Point defects in crystals that contain nitrogen: outward shift of the neighbours, defect formation energy, density of states near the Fermi level and maximum shift of a host atom

The table lists outward shift of the neighbours, defect formation energy, density of states near the Fermi level and maximum shift of a host atom for 14 point defects in crystals that contain nitrogen, calculated with PBEsol in Quantum ESPRESSO.

| crystal | crystal structure | defect | mean outward shift of neighbours (Å) | defect formation energy (eV) | DOS within 0.4 eV of the Fermi level (states/eV per atom) | max. shift of a host atom (Å) |
|---|---|---|---|---|---|---|
| TaNb4N5 | P-6m2 | Nb-on-Ta antisite, cell of 40 atoms | 0.01 | 0.01 | 0.12 | 0.012 |
| ZrHfN2 | P-6m2 | Hf-on-Zr antisite, cell of 36 atoms | −0.02 | 0.01 | 0.25 | 0.020 |
| YSc2N3 | P-3m1 | Y-on-Sc antisite, cell of 24 atoms | 0.06 | 0.74 | 0.04 | 0.061 |
| Ti2Nb2CN3 | Cmmm | N vacancy (next to 2 Nb and 4 Ti), cell of 31 atoms | 0.05 | 2.04 | 0.37 | 0.069 |
| Zr2Hf3N5 | Immm | N vacancy (site 3 of 3), cell of 29 atoms | 0.05 | 3.39 | 0.30 | 0.072 |
| Ti2AlN | P6_3/mmc | Ti vacancy, cell of 31 atoms | 0.07 | 3.89 | 0.44 | 0.076 |
| HfNb2CN2 | P-3m1 | Nb-on-Hf antisite, cell of 24 atoms | 0.03 | 1.48 | 0.38 | 0.080 |
| Ti3CN2 | Immm | Ti vacancy (site 2 of 2), cell of 29 atoms | 0.07 | 5.22 | 0.27 | 0.084 |
| Zr4Al2CN | P-3m1 | Zr-on-Al antisite, cell of 32 atoms | 0.02 | 1.17 | 0.49 | 0.088 |
| WMoN2 | P6_3/mmc | W vacancy, cell of 31 atoms | 0.00 | −0.60 | 0.37 | 0.105 |
| Ti5C2N3 | C2/m | N vacancy (site 2 of 2), cell of 29 atoms | 0.09 | 2.78 | 0.32 | 0.105 |
| ZrHf2CN2 | Imm2 | Zr vacancy, cell of 29 atoms | 0.09 | 4.58 | 0.21 | 0.111 |
| Hf3InN4 | Pm-3m | Hf vacancy, cell of 31 atoms | 0.09 | 2.16 | 0.19 | 0.165 |
| TaNb3N4 | C2 | Ta vacancy, cell of 31 atoms | 0.13 | 3.77 | 0.22 | 0.171 |

In most cases, the higher the defect formation energy, the larger the outward shift of the neighbours. One exception: the Ti vacancy in Ti3CN2, with defect formation energy 5.22 eV, has an outward shift of the neighbours of 0.07 Å, while the Ta vacancy in TaNb3N4, with defect formation energy 3.77 eV, has 0.13 Å. So the Ti vacancy in Ti3CN2 has the higher defect formation energy but its outward shift of the neighbours is smaller.

The Ti vacancy in Ti2AlN and the N vacancy in Ti5C2N3 form another exception: the Ti vacancy in Ti2AlN has the higher defect formation energy (3.89 eV against 2.78 eV), yet its outward shift of the neighbours is smaller (0.07 Å against 0.09 Å). Of the crystals listed, the Ta vacancy in TaNb3N4 has the largest outward shift of the neighbours and the Hf-on-Zr antisite in ZrHfN2 the smallest.

The defects are neutral. Energies refer to atoms exchanged with the pure elements.